Computed outward shift of the neighbours and maximum shift of a host atom for point defects in crystals that contain gold

Here are the outward shift of the neighbours and maximum shift of a host atom I calculated for 10 point defects in crystals that contain gold, using PBEsol as implemented in VASP 6.6.1.

| crystal | crystal structure | defect | mean outward shift of neighbours (Å) | max. shift of a host atom (Å) |
|---|---|---|---|---|
| AgAu3 | Cu3Au type | Au-on-Ag antisite, cell of 32 atoms | 0.01 | 0.006 |
| AuPd | R-3m | Pd-on-Au antisite, −0.5% biaxial strain in the (0001) plane, cell of 32 atoms | -0.02 | 0.020 |
| YAuPb | half-Heusler | Au-on-Y antisite, cell of 24 atoms | -0.03 | 0.042 |
| Au5Sn | R32 | Sn vacancy, cell of 23 atoms | -0.08 | 0.089 |
| Li3Au | Fm-3m | Li-on-Au antisite, cell of 32 atoms | 0.10 | 0.100 |
| MgAu | CsCl type | Mg-on-Au antisite, cell of 32 atoms | 0.11 | 0.136 |
| Sr4Au4Bi2AsP | Imm2 | P-on-Au antisite (next to 2 As and 1 P), cell of 24 atoms | 0.18 | 0.236 |
| Cs4Au6S5 | P31m | Au-on-S antisite (3-fold site), cell of 30 atoms | -0.52 | 0.644 |
| AuBiTe4 | P2/m | Te vacancy (3-fold site), cell of 23 atoms | 0.09 | 0.691 |
| AlAuO2 | P6_3/mmc | O vacancy, cell of 31 atoms | -0.23 | 0.938 |

In this set of crystals, knowing the maximum shift of a host atom tells you little about the outward shift of the neighbours. The largest maximum shift of a host atom belongs to the O vacancy in AlAuO2 and the smallest maximum shift of a host atom belongs to the Au-on-Ag antisite in AgAu3, with values of 0.938 Å and 0.006 Å.